This table contains 11 point defects in crystals that contain chlorine together with their gap between filled and empty levels and maximum atomic spin moment. None of the values were taken from elsewhere, since I calculated all of them with HSE06@PBE in GPAW. All structures were taken from an earlier relaxation with r2SCAN.

```json
[
  {"crystal": "K2BrClO6", "crystal structure": "R3m", "defect": "Se-doped, cell of 40 atoms", "gap between filled and empty levels (eV)": 1.359, "max. spin moment of an atom (μB)": 0.131},
  {"crystal": "SrClF", "crystal structure": "P4/nmm", "defect": "S-doped, cell of 24 atoms", "gap between filled and empty levels (eV)": 1.961, "max. spin moment of an atom (μB)": 0.432},
  {"crystal": "Li3ClO", "crystal structure": "Pm-3m", "defect": "Cl vacancy, cell of 39 atoms", "gap between filled and empty levels (eV)": 0.958, "max. spin moment of an atom (μB)": 0.010},
  {"crystal": "MgZn3Cl8", "crystal structure": "P1", "defect": "S-doped, cell of 24 atoms", "gap between filled and empty levels (eV)": 2.320, "max. spin moment of an atom (μB)": 0.460},
  {"crystal": "CaCl2", "crystal structure": "Pnnm", "defect": "Se-doped, cell of 24 atoms", "gap between filled and empty levels (eV)": 2.047, "max. spin moment of an atom (μB)": 0.366},
  {"crystal": "KAuCl4", "crystal structure": "P2_1/c", "defect": "Au vacancy (site 2 of 2), cell of 23 atoms", "gap between filled and empty levels (eV)": 1.048, "max. spin moment of an atom (μB)": 0.347},
  {"crystal": "KNaCl2", "crystal structure": "P4/mmm", "defect": "Se-doped, cell of 32 atoms", "gap between filled and empty levels (eV)": 1.690, "max. spin moment of an atom (μB)": 0.363},
  {"crystal": "Mg4AsBr3Cl2", "crystal structure": "P-62m", "defect": "Mg vacancy (next to 2 As and 3 Br), cell of 29 atoms", "gap between filled and empty levels (eV)": 1.929, "max. spin moment of an atom (μB)": 0.280},
  {"crystal": "Ca3AsCl3", "crystal structure": "Pm-3m", "defect": "Cl vacancy, cell of 27 atoms", "gap between filled and empty levels (eV)": 1.069, "max. spin moment of an atom (μB)": 0.022},
  {"crystal": "LaCl3", "crystal structure": "P6_3/m", "defect": "Cl vacancy, cell of 23 atoms", "gap between filled and empty levels (eV)": 1.824, "max. spin moment of an atom (μB)": 0.098},
  {"crystal": "Li6BrClO2", "crystal structure": "P4/mmm", "defect": "Br vacancy, cell of 39 atoms", "gap between filled and empty levels (eV)": 1.016, "max. spin moment of an atom (μB)": 0.010}
]
```

When I compared the gap between filled and empty levels with the maximum atomic spin moment, a larger gap between filled and empty levels was most of the time linked to a larger maximum atomic spin moment. I noticed at least one case that does not fit. With 1.824 eV, the gap between filled and empty levels of the Cl vacancy in LaCl3 is larger than the 1.048 eV of the Au vacancy in KAuCl4, but the maximum atomic spin moment of the Cl vacancy in LaCl3 is smaller, at 0.098 μB against 0.347 μB. For the 3 crystals that contain oxygen, I got a mean gap between filled and empty levels of 1.111 eV, compared with 1.736 eV for all other crystals in the table. Of all the crystals in the table, S-doped MgZn3Cl8 has the largest gap between filled and empty levels (2.320 eV) and the Cl vacancy in Li3ClO the smallest (0.958 eV).